Using MACE-MPA-0 as implemented in MACE, the density and lattice parameter a of 6 crystals with the antifluorite structure were calculated. The results are shown below.

| crystal | density (g/cm³) | a (Å) |
|---|---|---|
| Ir2N | 18.4 | 5.240 |
| Cd2Pt | 10.4 | 6.444 |
| Rb2O | 3.9 | 6.825 |
| Rb2Se | 3.0 | 8.192 |
| Rb2S | 2.8 | 7.821 |
| Na2Se | 2.6 | 6.843 |

The density and the lattice parameter a tend to move in opposite directions: a higher density usually comes with a smaller lattice parameter a. For Rb2Se (density 3.0 g/cm³, lattice parameter an 8.192 Å) and Na2Se (density 2.6 g/cm³, lattice parameter a 6.843 Å), the tendency fails: the higher density belongs to Rb2Se, yet its lattice parameter a is larger. The series Rb2O 3.9 g/cm³, Rb2S 2.8 g/cm³, Rb2Se 3.0 g/cm³ replaces one element by the next heavier one in its group, yet the density does not change in one direction throughout. The 3 crystals that contain rubidium have a mean density of 3.2 g/cm³, and the others one of 10.5 g/cm³. Of all entries, Na2Se has the lowest density at 2.6 g/cm³, and Ir2N the highest at 18.4 g/cm³.